For 9 crystals of space group Pmm2 that contain carbon, the following table gives the quasiparticle mass enhancement, Sommerfeld coefficient and maximum lasting d-shell moment as calculated with PBEsol+DMFT in w2dynamics. Before these calculations, the crystal structures are relaxed with r2SCAN. The DMFT results are for the paramagnetic state at 600 K. The column for mean atomic mass comes from the formula alone and not from the calculations.

```
crystal   mass enhancement  Sommerfeld coefficient γ (mJ/(K²·mol of atoms))  mean atomic mass (u)  max. lasting moment of a d shell (μB)
VWSiC                1.156                                              1.4                  68.7                                   0.21
NbWSiC               1.033                                              1.1                  79.2                                   0.06
TaMoCN               1.043                                              0.2                  75.7                                   0.00
TiTaCN               1.107                                              2.1                  63.7                                   0.17
TaMoC2               1.059                                              1.7                  75.2                                   0.14
TaNbCN               1.046                                              1.3                  75.0                                   0.08
Mo2AsC               1.133                                              1.3                  69.7                                   0.17
WMoSiC               1.060                                              1.2                  80.0                                   0.10
Ta2WMoC4             1.015                                              1.3                  86.2                                   0.08
```

Where the quasiparticle mass enhancement is larger, the maximum lasting d-shell moment is mostly larger too. The tendency does not hold for TaMoCN and Ta2WMoC4. With 1.043 against 1.015, TaMoCN has the larger quasiparticle mass enhancement, yet its maximum lasting d-shell moment is smaller: 0.00 μB against 0.08 μB. The maximum lasting d-shell moment ranges from 0.00 μB for TaMoCN to 0.21 μB for VWSiC.